Overview of the calculated density of states near the Fermi level and maximum atomic spin moment of crystals that contain tantalum

Calculations with PW91, carried out in SIESTA 5.4.2, provided the density of states near the Fermi level and maximum atomic spin moment of the 7 crystals that contain tantalum given in the table. The crystal structures were relaxed beforehand with PBE.

```
crystal    structure  DOS within 0.2 eV of the Fermi level (states/eV per atom)  max. spin moment of an atom (μB)
TaCrMoC3        P3m1                                                      0.454                               2.0
TaVO4           Cmmm                                                      0.511                               1.8
TaCrN2         P-3m1                                                      0.622                               1.6
TaVSe5          I4mm                                                      0.530                               1.2
TaMn            Cmmm                                                      0.990                               1.0
TiTaO4         I-4m2                                                      0.681                               0.7
TiTaPb2O6     P4/mmm                                                      0.311                               0.2
```

The density of states near the Fermi level does not follow the maximum atomic spin moment in any clear way for these crystals. The 3 crystals that contain oxygen have a mean maximum atomic spin moment of 0.9 μB, whereas the mean for the remaining crystals is 1.4 μB. The maximum atomic spin moment ranges from 0.2 μB for TiTaPb2O6 to 2.0 μB for TaCrMoC3.